## Computed formation energy, Poisson's ratio and shear modulus for a set of crystals that contain antimony

Calculations with PBEsol in the unnamed plane-wave code provide the formation energy, Poisson's ratio and shear modulus of 13 crystals that contain antimony, which are set out in the table below.

| crystal | structure | formation energy (eV/atom) | Poisson's ratio | shear modulus (GPa) |
|---|---|---|---|---|
| AlIn2Sb3 | P-3m1 | 0.012 | 0.4022 | 12.4 |
| KGeSb | P6_3mc | -0.246 | 0.2437 | 16.9 |
| In7Au4Sb | P-43m | -0.223 | 0.3824 | 18.1 |
| InSbAsN | P3m1 | 0.327 | 0.3711 | 20.4 |
| Li2YSbTe4 | P2/m | -0.872 | 0.2507 | 21.3 |
| AlGa2Cd3Sb3Te3 | Cm | -0.224 | 0.3000 | 21.3 |
| GaIn2Sb3 | Imm2 | -0.082 | 0.2814 | 23.2 |
| In6SbAs5 | P3m1 | -0.159 | 0.3001 | 24.4 |
| BaSr3Sb2O | I4mm | -1.639 | 0.2361 | 25.9 |
| GaIn3SbP3 | R3m | -0.158 | 0.2883 | 30.2 |
| Al3Ga2InSb4P2 | C2 | -0.187 | 0.2719 | 32.0 |
| Al6SbP5 | P3m1 | -0.453 | 0.2826 | 40.2 |
| Ga3SbAsP | Imm2 | -0.233 | 0.2481 | 40.2 |

Looking across the table, the formation energy is mostly higher where the Poisson's ratio is higher, even if this does not hold for every pair of crystals. In7Au4Sb runs against this tendency: its Poisson's ratio of 0.3824 is higher than that of GaIn2Sb3 (0.2814), yet its formation energy, -0.223 eV/atom, is lower than the -0.082 eV/atom found for GaIn2Sb3. For the 7 crystals that contain indium, the Poisson's ratio averages 0.3282, whereas for the remaining crystals it averages 0.2602.